**Density of states near the Fermi level and mean nearest-neighbour distance in films that contain nickel**

For 13 films that contain nickel, the density of states near the Fermi level and mean nearest-neighbour distance given below were calculated with PBEsol using VASP 6.6.1.

```
crystal              crystal structure                     film  DOS within 0.2 eV of the Fermi level (states/eV per atom)  mean nearest-neighbour distance (Å)
Ni2Cu3(100)                       C2/m                    7.2 Å                                                       1.27                                2.416
NiAuSn(001)                     I4/mmm                    6.3 Å                                                       0.77                                2.640
Al2NiPt(100)                      P2_1                   14.2 Å                                                       0.27                                2.456
NiSi2(0001)                  CdI2 type                   21.2 Å                                                       0.43                                2.358
Al5Ni(100)                        C2/m                   20.0 Å                                                       0.39                                2.593
CoNiB2(100)                     Pmn2_1                    4.5 Å                                                       0.63                                1.915
NiCuSb2(11-20)                   P-3m1                    8.1 Å                                                       0.44                                2.502
CoNi2Cu2(110)                   I4/mmm                    6.9 Å                                                       1.38                                2.389
Ni2PdPtSi4(010)                      –  12 Å, Pt at the surface                                                       0.48                                2.319
TiNiSi(010)                       Pnma                    7.3 Å                                                       1.05                                2.343
Ti2Ni3Pt3Si3Ge(110)                  –   7 Å, Ti at the surface                                                       0.56                                2.346
TiNiSi2(001)                         –  10 Å, Ti at the surface                                                       0.67                                2.351
MnFeNi2(110)                      Pmmm                    8.1 Å                                                       1.19                                2.414
```

The mean nearest-neighbour distance of these crystals shows no clear dependence on their density of states near the Fermi level. Averaged over the 3 crystals that contain copper, the density of states near the Fermi level is 1.03 states/eV per atom, compared with 0.64 states/eV per atom for the rest.